We calculated the band gaps of 9 crystals of space group P1 that contain carbon with PBE, using VASP 6.6.1. The results are shown in the table below. The mean atomic mass is given for reference. It follows from the formula and is not something the calculations produce.

| crystal | band gap (eV) | mean atomic mass (u) |
|---|---|---|
| Ge9Sn5C6 | 0.00 | 66 |
| SiHC | 1.36 | 14 |
| Si32C | 0.15 | 28 |
| Si5Pb11C4 | 0.37 | 123 |
| Si5C19 | 1.13 | 15 |
| MgSi6C6 | 0.00 | 20 |
| SiC7 | 1.43 | 14 |
| Si4Sn15C | 0.00 | 95 |
| H22C6O5 | 4.64 | 5 |

In this table, a larger band gap mostly comes with a lower mean atomic mass. We should read this as a tendency, since not every pair of crystals follows it. We can see an exception when we compare Si5Pb11C4 with MgSi6C6. Si5Pb11C4 has the larger band gap (0.37 eV against 0.00 eV), and yet its mean atomic mass of 123 u is higher than the 20 u of MgSi6C6.

Keep in mind that PBE usually gives band gaps that are smaller than measured band gaps.